**Computed distance to the site's neighbours and substitution energy across point defects in crystals that contain oxygen**

We report the distance to the site's neighbours and substitution energy of 10 point defects in crystals that contain oxygen. The values were obtained from PET-OMat-S calculations in UPET.

\begin{tabular}{lrrrr}
\hline
crystal & crystal structure & defect & mean distance to neighbours (Å) & substitution energy (eV) \\
\hline
SrHfO3 & I4/mcm & Pb-doped, cell of 40 atoms & 2.803 & 4.06 \\
LaYAl2O6 & R32 & Ba-doped, cell of 40 atoms & 2.547 & 3.31 \\
LaY2AlO6 & R3 & Bi-doped, cell of 30 atoms & 2.386 & 6.12 \\
HfSiO4 & I4\_1/amd & Na-doped, cell of 36 atoms & 2.373 & 12.72 \\
MgZn2O3 & P3m1 & Ag-doped, cell of 36 atoms & 2.275 & 3.59 \\
ZrHfO4 & P2\_1 & Sc-doped, cell of 24 atoms & 2.197 & 2.42 \\
Zr3GeO8 & I-42m & Lu-doped, cell of 24 atoms & 2.175 & 1.73 \\
Ta2O5 & Cmmm & Zr-doped, cell of 28 atoms & 2.093 & 0.24 \\
Mg4CdO5 & I4/m & B-doped, cell of 40 atoms & 2.031 & -0.18 \\
ZrHfGe2O8 & I-4 & Nb-doped, cell of 24 atoms & 1.919 & -1.84 \\
\hline
\end{tabular}

Crystals with a larger distance to the site's neighbours tend to have a higher substitution energy as well. A departure from this pattern appears for Pb-doped SrHfO3 and Na-doped HfSiO4. The distance to the site's neighbours is larger for Pb-doped SrHfO3 (2.803 Å) than for Na-doped HfSiO4 (2.373 Å), yet the substitution energy is lower for Pb-doped SrHfO3 (4.06 eV) than for Na-doped HfSiO4 (12.72 eV). The mean distance to the site's neighbours is 2.097 Å among the 3 crystals that contain zirconium and 2.358 Å among the others. The largest distance to the site's neighbours in the table belongs to Pb-doped SrHfO3, at 2.803 Å, and the smallest distance to the site's neighbours to Nb-doped ZrHfGe2O8, at 1.919 Å.